### Crystals that contain antimony: formation energy, density and volume per atom

For 16 crystals that contain antimony, the formation energy, density and volume per atom given here were computed at the LDA level using VASP 6.6.1. Of the quantities listed, the mean atomic mass is the one determined by the formula and not by the calculations.

```
crystal	structure	formation energy (eV/atom)	density (g/cm³)	volume per atom (Å³)	mean atomic mass (u)
AlGaInSb3	P3m1	-0.0989	5.310	30.063	96.1
BiSb3Te6	R3m	-0.1424	7.086	31.398	134.0
Al3GaSb4	I2_12_12_1	-0.1324	4.635	28.558	79.7
Ag3Sb	Pmm2	0.0844	10.121	18.268	111.3
AlIn4SbAsP3	Pm	-0.1837	4.952	26.015	77.6
W3Sb7	Im-3m	0.1253	10.824	21.536	140.4
AlSb2As3	P3m1	0.0598	4.898	27.984	82.5
Al2In8Sb3AsP6	Pm	-0.1577	4.990	26.598	79.9
GaSb3Te5Se	Pm	-0.1513	6.658	28.729	115.2
AlIn2Sb3	I-4m2	-0.0983	5.389	31.936	103.7
AlGa5Sb6	Pm	-0.1155	5.480	27.932	92.2
GeBi2Sb2Te7	P-3m1	-0.1525	7.354	30.620	135.6
ScSbTe3	P2/m	-0.6471	6.172	29.570	109.9
Ga2InSb2As	I-4m2	-0.1178	5.724	27.688	95.5
In3Sb	Pmm2	0.0374	7.615	25.416	116.6
AlGaSbAs	P3m1	-0.2380	4.846	25.131	73.3
```

The density is highest for W3Sb7 and lowest for Al3GaSb4, with values of 10.824 g/cm³ and 4.635 g/cm³ respectively. A higher density usually goes with a higher mean atomic mass in this table. A case that does not fit is the comparison of Ag3Sb (density 10.121 g/cm³, mean atomic mass 111.3 u) with BiSb3Te6 (density 7.086 g/cm³, mean atomic mass 134.0 u), where the higher density is accompanied by a lower mean atomic mass. The atoms of BiSb3Te6 occupy more space than those of Ag3Sb (31.398 Å³ against 18.268 Å³ per atom). This outweighs their greater mass and makes BiSb3Te6 the less dense crystal, since density is the mean atomic mass divided by the volume per atom. A further exception is AlGa5Sb6 compared with AlGaInSb3: the density of AlGa5Sb6 is higher (5.480 g/cm³ against 5.310 g/cm³), yet its mean atomic mass is lower (92.2 u against 96.1 u). That AlGaInSb3 is less dense than AlGa5Sb6 while having heavier atoms is explained by the room those atoms take up. The volume per atom is 30.063 Å³ for AlGaInSb3 and 27.932 Å³ for AlGa5Sb6, and density is the ratio of mean atomic mass to volume per atom. Splitting the table by whether the crystals contain aluminium gives mean densities of 5.062 g/cm³ for those 8 and 7.694 g/cm³ for the rest.